The table below lists electron affinity, ionisation energy and band gap for 6 films with (110) faces that contain fluorine, calculated with PBE in CP2K. All structures had been relaxed with PBEsol before these calculations.

| crystal | crystal structure | film | electron affinity (eV) | ionisation energy (eV) | band gap (eV) |
|---|---|---|---|---|---|
| Na4H3F(110) | P4/mmm | 9.5 Å | 0.6 | 4.34 | 3.8 |
| TiInF4(110) | P-43m | 7.2 Å | 2.9 | 3.23 | 0.4 |
| CsRbNiF6(110) | F-43m | 12.3 Å | 5.9 | 7.48 | 1.6 |
| Rb2NiF6(110) | Fm-3m | 8.9 Å | 6.3 | 7.79 | 1.5 |
| LiVF4(110) | I4_1/a | 6.9 Å | 4.1 | 5.02 | 1.0 |
| LiF(110) | rock salt | 9.9 Å | 1.0 | 7.31 | 6.3 |

At the top of the electron affinity range is Rb2NiF6(110) with 6.3 eV. At the bottom is Na4H3F(110) with 0.6 eV. The table shows a tendency for electron affinity to be larger where ionisation energy is higher. An exception: Na4H3F(110) has an ionisation energy of 4.34 eV against 3.23 eV for TiInF4(110), so the higher value, but an electron affinity of 0.6 eV against 2.9 eV, which is smaller.